This section reports calculated ionisation energy, band gap and surface energy for 14 films that contain aluminium. All values come from PBE calculations carried out in CP2K.

| crystal | crystal structure | film | ionisation energy (eV) | band gap (eV) | surface energy (J/m²) |
|---|---|---|---|---|---|
| YAlO3(11-20) | R-3c | 10.6 Å | 6.607 | 4.0 | 1.3 |
| NbAlO4(100) | C2/m | 5.8 Å | 7.557 | 3.6 | 0.6 |
| TaAlO4(010) | Pbcn | 11.4 Å | 6.940 | 3.3 | 1.2 |
| Al2Ge2O7(001) | C2/c | 13.7 Å | 7.853 | 3.2 | 1.2 |
| AlB2N3(100) | Imm2 | 6.8 Å | 5.517 | 2.2 | 1.8 |
| ScAl2InO6(010) | P2_1/c | 10.3 Å | 6.065 | 1.7 | 0.8 |
| AlBiO3(001) | C2/m | 13.5 Å | 5.137 | 1.6 | 0.4 |
| AlInSbAs(11-20) | R3m | 4.4 Å | 5.283 | 1.5 | 0.3 |
| AlGaInP3(010) | Cm | 8.0 Å | 5.622 | 1.5 | 0.7 |
| AlGaTeO6(100) | P-42_1m | 9.1 Å | 8.010 | 1.0 | 1.1 |
| AlInTeC(11-20) | R3m | 7.2 Å | 4.844 | 0.7 | 0.2 |
| AlIn2As3(11-20) | P3m1 | 6.4 Å | 5.085 | 0.5 | 0.5 |
| Al4GaAs4P(11-20) | R3m | 6.0 Å | 5.444 | 0.4 | 0.8 |
| Al2GaSbAs2(010) | Cm | 6.3 Å | 5.152 | 0.3 | 0.6 |

There is a general tendency for the ionisation energy to be higher where the surface energy is higher, although the pattern is not strict. An exception is AlB2N3(100) compared with NbAlO4(100): although the surface energy of AlB2N3(100) is higher (1.8 J/m² against 0.6 J/m²), its ionisation energy is lower (5.517 eV against 7.557 eV). If the table is divided according to whether the crystals contain oxygen, the 7 that do have a mean ionisation energy of 6.881 eV and the rest 5.278 eV.